### Computed shear modulus, Poisson's ratio and maximum zone-centre phonon frequency without LO shift for crystals of space group P4/mmm

Listed here are 10 crystals of space group P4/mmm together with their shear modulus, Poisson's ratio and maximum zone-centre phonon frequency without LO shift. All values were obtained from EAM calculations carried out in LAMMPS 22 Jul 2025.

```json
[
  {"crystal": "FeAuPd6", "shear modulus (GPa)": 49, "Poisson's ratio": 0.38, "max. phonon at Γ, no LO shift (cm⁻¹)": 214},
  {"crystal": "FePdPt2", "shear modulus (GPa)": 74, "Poisson's ratio": 0.37, "max. phonon at Γ, no LO shift (cm⁻¹)": 219},
  {"crystal": "Fe4CoPd5", "shear modulus (GPa)": 57, "Poisson's ratio": 0.36, "max. phonon at Γ, no LO shift (cm⁻¹)": 249},
  {"crystal": "NiPd", "shear modulus (GPa)": 49, "Poisson's ratio": 0.36, "max. phonon at Γ, no LO shift (cm⁻¹)": 254},
  {"crystal": "FeCu", "shear modulus (GPa)": 34, "Poisson's ratio": 0.37, "max. phonon at Γ, no LO shift (cm⁻¹)": 267},
  {"crystal": "Fe8Co7Pd", "shear modulus (GPa)": 64, "Poisson's ratio": 0.34, "max. phonon at Γ, no LO shift (cm⁻¹)": 287},
  {"crystal": "Fe8Co7Ni", "shear modulus (GPa)": 65, "Poisson's ratio": 0.34, "max. phonon at Γ, no LO shift (cm⁻¹)": 287},
  {"crystal": "Fe8Co7Pt", "shear modulus (GPa)": 72, "Poisson's ratio": 0.34, "max. phonon at Γ, no LO shift (cm⁻¹)": 289},
  {"crystal": "Al5Ni", "shear modulus (GPa)": 31, "Poisson's ratio": 0.33, "max. phonon at Γ, no LO shift (cm⁻¹)": 292},
  {"crystal": "Fe6CoNi", "shear modulus (GPa)": 69, "Poisson's ratio": 0.32, "max. phonon at Γ, no LO shift (cm⁻¹)": 315}
]
```

At 315 cm⁻¹, Fe6CoNi has the highest maximum zone-centre phonon frequency without LO shift in the table, and FeAuPd6, at 214 cm⁻¹, has the lowest. Across the table, the maximum zone-centre phonon frequency without LO shift is usually lower where the Poisson's ratio is higher.

The tendency does not hold for FeCu and Fe4CoPd5: FeCu has the higher Poisson's ratio of the two, 0.37 against 0.36, but its maximum zone-centre phonon frequency without LO shift, 267 cm⁻¹, is higher than that of Fe4CoPd5, 249 cm⁻¹. Averaged over the 5 crystals that contain palladium, the maximum zone-centre phonon frequency without LO shift is 245 cm⁻¹. The remaining crystals give a mean of 290 cm⁻¹.